Calculated gap between filled and empty levels, change in volume per atom and maximum atomic spin moment of point defects in crystals that contain silicon

The table lists the gap between filled and empty levels, change in volume per atom and maximum atomic spin moment of 11 point defects in crystals that contain silicon. All values were calculated with r2SCAN+D3(BJ) in the unnamed code.

| crystal | crystal structure | defect | gap between filled and empty levels (eV) | change in volume (%) | max. spin moment of an atom (μB) |
|---|---|---|---|---|---|
| ZnCu2SiS4 | Pmn2_1 | In-doped, cell of 32 atoms | 0.17 | 2.6 | 0.246 |
| SiO2 | rutile | Ir-doped, cell of 48 atoms | 0.48 | 2.5 | 0.515 |
| Si3SnO8 | Immm | Bi-doped, cell of 48 atoms | 0.15 | 2.0 | 0.154 |
| TiSiO4 | P-6m2 | Al-doped, cell of 36 atoms | 0.00 | 1.9 | 0.136 |
| Cd2SiGeO6 | R3 | Ga-doped, cell of 40 atoms | 0.00 | 1.6 | 0.071 |
| SiS2 | P2_1/c | 12.5% In | 0.04 | 1.5 | 0.259 |
| Mg2SiSnO6 | R3 | Al-doped, cell of 40 atoms | 0.00 | 1.3 | 0.064 |
| SiC | wurtzite | Au-doped, cell of 72 atoms | 0.00 | 1.3 | 0.429 |
| ZnAg2SiS4 | Pc | As-doped, cell of 32 atoms | 0.50 | 0.8 | 0.270 |
| Si3N4 | I-43d | Al-doped, cell of 56 atoms | 0.00 | 0.8 | 0.058 |
| HfSiO4 | I4_1/amd | Rh-doped, cell of 48 atoms | 0.62 | −0.2 | 0.552 |

The maximum atomic spin moment and the gap between filled and empty levels tend to rise together. Where the maximum atomic spin moment is larger, the gap between filled and empty levels is mostly larger too. Au-doped SiC does not fit the pattern when set beside Bi-doped Si3SnO8. Its maximum atomic spin moment is larger (0.429 μB against 0.154 μB). Its gap between filled and empty levels is smaller (0.00 eV against 0.15 eV).